## Heat capacity at 300 K and longitudinal speed of sound for crystals that contain barium

This table holds calculated heat capacity at 300 K and longitudinal speed of sound for 9 crystals that contain barium. The method was PBEsol, and the program was VASP.

\begin{tabular}{lrrr}
\hline
crystal & structure & isobaric heat capacity at 300 K (J/(K·mol of atoms)) & longitudinal speed of sound (km/s) \\
\hline
BaSr & CsCl type & 26 & 2.349 \\
BaHg & CsCl type & 26 & 2.468 \\
BaPb3F8 & Pm-3m & 25 & 3.843 \\
BaPdAs & P-6m2 & 25 & 3.845 \\
Ba4TeS3 & Pm-3m & 25 & 3.946 \\
BaS3 & P-42\_1m & 23 & 4.297 \\
BaO2 & I4/mmm & 23 & 4.773 \\
Ba2SrAl3Ge3H3 & R3 & 19 & 4.790 \\
BaSi2 & P4\_332 & 23 & 4.918 \\
\hline
\end{tabular}

Top of the range in longitudinal speed of sound: BaSi2, 4.918 km/s. Bottom: BaSr, 2.349 km/s. In most cases, where the heat capacity at 300 K is higher, the longitudinal speed of sound is lower. Not all pairs follow the trend. BaSi2 has a higher heat capacity at 300 K than Ba2SrAl3Ge3H3 (23 J/(K·mol of atoms) vs. 19 J/(K·mol of atoms)). Its longitudinal speed of sound is higher, though: 4.918 km/s vs. 4.790 km/s.